The following table contains calculated change in volume per atom and distance to the site's neighbours for 10 point defects in crystals that contain silicon. The calculations used PBEsol as implemented in VASP.

```json
[
  {"crystal": "CaSi2", "crystal structure": "R-3m", "defect": "Sn-doped, cell of 24 atoms", "change in volume (%)": 2.9, "mean distance to neighbours (Å)": 2.55},
  {"crystal": "CoSi", "crystal structure": "R3", "defect": "12.5% Fe, +1.6% biaxial strain in the (111) plane", "change in volume (%)": 0.0, "mean distance to neighbours (Å)": 2.53},
  {"crystal": "CaTiSiO5", "crystal structure": "C2/c", "defect": "Na-doped, cell of 32 atoms", "change in volume (%)": 1.2, "mean distance to neighbours (Å)": 2.53},
  {"crystal": "SiC", "crystal structure": "wurtzite", "defect": "Se-doped, cell of 36 atoms", "change in volume (%)": 2.4, "mean distance to neighbours (Å)": 2.10},
  {"crystal": "Si5PbC6", "crystal structure": "P3m1", "defect": "16.7% N", "change in volume (%)": 7.3, "mean distance to neighbours (Å)": 1.84},
  {"crystal": "Ti3Co3Si2Ge", "crystal structure": "P-62m", "defect": "Al-doped, cell of 27 atoms", "change in volume (%)": 0.9, "mean distance to neighbours (Å)": 2.54},
  {"crystal": "SiGeO4", "crystal structure": "Cmmm", "defect": "12.5% N, +2% biaxial strain in the (001) plane", "change in volume (%)": 1.1, "mean distance to neighbours (Å)": 1.88},
  {"crystal": "Si4SnC5", "crystal structure": "I-4", "defect": "N-doped, cell of 40 atoms", "change in volume (%)": -0.5, "mean distance to neighbours (Å)": 1.94},
  {"crystal": "HfSiO4", "crystal structure": "F-43m", "defect": "Bi-doped, cell of 24 atoms", "change in volume (%)": -6.3, "mean distance to neighbours (Å)": 2.12},
  {"crystal": "SiGe5N8", "crystal structure": "Pm", "defect": "20% Sb", "change in volume (%)": 3.4, "mean distance to neighbours (Å)": 2.08}
]
```

For these crystals, the distance to the site's neighbours and the change in volume per atom appear unrelated.